## Computed Fermi velocity and density of states near the Fermi level of selected crystals of three elements

The table lists the Fermi velocity and density of states near the Fermi level of 8 crystals of three elements, calculated with PW91 in Quantum ESPRESSO 7.5. All structures had been relaxed with r2SCAN prior to the calculations. The mean atomic mass is not a calculated result. It follows from the formula.

| crystal | mean Fermi velocity (×10⁵ m/s) | mean atomic mass (u) | DOS within 0.2 eV of the Fermi level (states/eV per atom) |
|---|---|---|---|
| AuHg2Bi (F-43m) | 7.8 | 201.78 | 0.535 |
| Ta2SiGe (Immm) | 6.7 | 115.65 | 0.471 |
| Ta2AlGe (Immm) | 5.3 | 115.38 | 0.485 |
| TiTaRu2 (P4/mmm) | 3.0 | 107.74 | 0.820 |
| ZrTaGe2 (P4/mmm) | 4.5 | 104.36 | 0.530 |
| TiNbRu2 (P4/mmm) | 3.1 | 85.73 | 0.794 |
| ZrTaC2 (P4/mmm) | 7.5 | 74.05 | 0.288 |
| TiAlRu2 (P4/mmm) | 3.8 | 69.25 | 0.624 |

AuHg2Bi has the highest Fermi velocity in the table (7.8 ×10⁵ m/s), and TiTaRu2 has the lowest Fermi velocity (3.0 ×10⁵ m/s). Where the Fermi velocity is higher, the density of states near the Fermi level is usually lower. AuHg2Bi has a higher Fermi velocity than Ta2SiGe (7.8 ×10⁵ m/s against 6.7 ×10⁵ m/s). Its density of states near the Fermi level is nevertheless higher: 0.535 states/eV per atom against 0.471 states/eV per atom. Averaged over the 3 crystals that contain titanium, the Fermi velocity is 3.3 ×10⁵ m/s. Averaged over the others, it is 6.4 ×10⁵ m/s.